# Crystals of space group I4/mmm: minimum optical phonon frequency, elastic constant C13, elastic constant C12 and shear modulus

We calculated the minimum optical phonon frequency, elastic constant C13, elastic constant C12 and shear modulus of 16 crystals of space group I4/mmm with SevenNet-l3i5, using SevenNet, and the results are listed below.

| crystal | min. optical phonon at Γ (cm⁻¹) | C13 (GPa) | C12 (GPa) | shear modulus (GPa) |
|---|---|---|---|---|
| Ni3Os | 181.53 | 280.7 | 314 | 102 |
| FeNi2 | 158.76 | 223.2 | 154 | 62 |
| Sr2SiO4 | 136.15 | 95.3 | 90 | 72 |
| Y2ScInN4 | 134.32 | 102.3 | 96 | 92 |
| HfCr2CN2 | 112.93 | 131.8 | 249 | 135 |
| PtRhRu2 | 103.65 | 229.8 | 255 | 90 |
| ZrMo2Si2 | 101.75 | 132.8 | 166 | 52 |
| Ta3NbAl4 | 82.87 | 136.0 | 165 | 30 |
| LaCo2C2 | 78.78 | 72.0 | 84 | 47 |
| CoNi4Si10 | 62.45 | 151.3 | 134 | 24 |
| CeGa2Ir2 | 54.58 | 101.8 | 104 | 27 |
| Co4NiGe10 | 39.61 | 105.1 | 95 | 21 |
| K2CaF4 | −28.62 | 19.0 | 11 | 20 |
| BaYAs | −42.01 | 29.2 | 39 | 22 |
| Sr4Sb2O | −76.31 | 23.8 | 26 | 18 |
| YSc2AlN4 | −220.41 | 114.5 | 93 | 120 |

Crystals with a higher elastic constant C12 tend to have a higher minimum optical phonon frequency as well, though not in every case. The tendency does not hold for Ta3NbAl4 and Sr2SiO4. The elastic constant C12 of Ta3NbAl4 is 165 GPa and that of Sr2SiO4 is 90 GPa, but the minimum optical phonon frequency of Ta3NbAl4 (82.87 cm⁻¹) is lower than that of Sr2SiO4 (136.15 cm⁻¹).

We see the same kind of exception with PtRhRu2 and FeNi2. With 255 GPa, PtRhRu2 has a higher elastic constant C12 than FeNi2 at 154 GPa, but PtRhRu2 has a minimum optical phonon frequency of 103.65 cm⁻¹, which is lower than the 158.76 cm⁻¹ found for FeNi2. The highest minimum optical phonon frequency in the table belongs to Ni3Os (181.53 cm⁻¹). The lowest minimum optical phonon frequency belongs to YSc2AlN4 (−220.41 cm⁻¹). The mean minimum optical phonon frequency is −42.70 cm⁻¹ for the 3 crystals that contain yttrium and 77.55 cm⁻¹ for all others. Phonon frequencies below zero in this table are imaginary frequencies written with a minus sign. Any such frequency means the structure cannot be stable in this form.